**Computed energy above the bulk, mean nearest-neighbour distance and net spin moment per atom of sheets that contain iron**

The energy above the bulk, mean nearest-neighbour distance and net spin moment per atom shown here for 6 sheets that contain iron were obtained by calculation, with PBE+D3(BJ) as the method and GPAW 26.7.0 as the program.

| crystal | form | energy above the bulk (J/m²) | mean nearest-neighbour distance (Å) | net moment per atom (μB) |
|---|---|---|---|---|
| FeCoO4 | single layer | 0.281 | 1.88 | 0.50 |
| Fe2AsCl | single layer | 0.390 | 2.44 | 1.20 |
| Fe2PBr | 3 layers | 0.561 | 2.35 | 1.15 |
| Fe2TeSe | 2 layers | 0.574 | 2.44 | 0.94 |
| FeTe | 2 layers | 0.623 | 2.56 | 1.02 |
| Fe2AsI | 2 layers | 0.691 | 2.50 | 1.22 |

The mean nearest-neighbour distance spans from 1.88 Å for FeCoO4 up to 2.56 Å for FeTe. The mean nearest-neighbour distance and the energy above the bulk tend to move together. A larger mean nearest-neighbour distance usually comes with a higher energy above the bulk, but not in every case. The tendency does not always hold. For Fe2AsCl the mean nearest-neighbour distance is 2.44 Å, for Fe2PBr it is 2.35 Å. The energy above the bulk of Fe2AsCl is 0.390 J/m², which is lower than the 0.561 J/m² of Fe2PBr.